The table below lists the shear modulus and product of resistivity and mean free path of 10 crystals of the NiAs type, which we calculate with PBEsol in the unnamed plane-wave code.

\begin{tabular}{lrr}
\hline
crystal & shear modulus (GPa) & resistivity × mean free path (×10⁻¹⁶ Ω m²) \\
\hline
ZnCu & 49 & 7.09 \\
AlRh & 76 & 7.45 \\
TiAl & 45 & 8.01 \\
NbC & 145 & 9.26 \\
NiSb & 57 & 9.69 \\
PdSb & 35 & 10.16 \\
PtSb & 35 & 10.52 \\
HfN & 178 & 12.46 \\
NbCu & 36 & 22.66 \\
ZrTe & 66 & 34.48 \\
\hline
\end{tabular}

The table places ZrTe at one end of the product of resistivity and mean free path range, with 34.48 ×10⁻¹⁶ Ω m², and ZnCu at the other, with 7.09 ×10⁻¹⁶ Ω m². We find no clear link between shear modulus and product of resistivity and mean free path in these data. Each step down the group in NiSb 9.69 ×10⁻¹⁶ Ω m², PdSb 10.16 ×10⁻¹⁶ Ω m², PtSb 10.52 ×10⁻¹⁶ Ω m² brings a rise in the product of resistivity and mean free path.